Here 14 crystals that contain gallium are listed with minimum direct gaps. These values were calculated in CP2K 2026.2 with optB88-vdW. No calculation enters the mean atomic mass. It is fixed by the composition.

| crystal | mean atomic mass (u) | minimum direct gap (eV) |
|---|---|---|
| GaInSe2 (P-6m2) | 85.6 | 0.240 |
| Ga5As4P (Imm2) | 67.9 | 0.164 |
| Ga4As3P (P-43m) | 66.8 | 0.225 |
| GaInS2 (P6_3mc) | 62.2 | 0.697 |
| Al2GaAs3 (I-4m2) | 58.1 | 1.072 |
| GaP (zinc blende) | 50.3 | 1.346 |
| AlGaIn2N4 (Pm) | 47.8 | 0.745 |
| LiGaSeS (I2_12_12_1) | 46.9 | 2.281 |
| GaInO3 (R3c) | 46.5 | 1.445 |
| Y3Sc2GaN6 (Cm) | 42.5 | 0.933 |
| AlGa4N5 (I-4m2) | 37.6 | 1.847 |
| ScGaO3 (R3c) | 32.5 | 3.582 |
| Sc3GaO6 (R3) | 30.1 | 4.340 |
| Sc2Al3GaN6 (Cm) | 27.1 | 1.778 |

- The minimum direct gap ranges from 0.164 eV for Ga5As4P to 4.340 eV for Sc3GaO6.
- Where the mean atomic mass is higher, the minimum direct gap is usually smaller.
- One exception is Al2GaAs3. Its mean atomic mass of 58.1 u exceeds the 47.8 u of AlGaIn2N4. Its minimum direct gap, 1.072 eV, is nevertheless larger than the 0.745 eV of AlGaIn2N4.
- In the table, 3 crystals contain oxygen. Their mean minimum direct gap is 3.122 eV, against 1.030 eV for the rest.

These results say nothing about whether each crystal can be synthesized. Some of the crystals exist only on paper.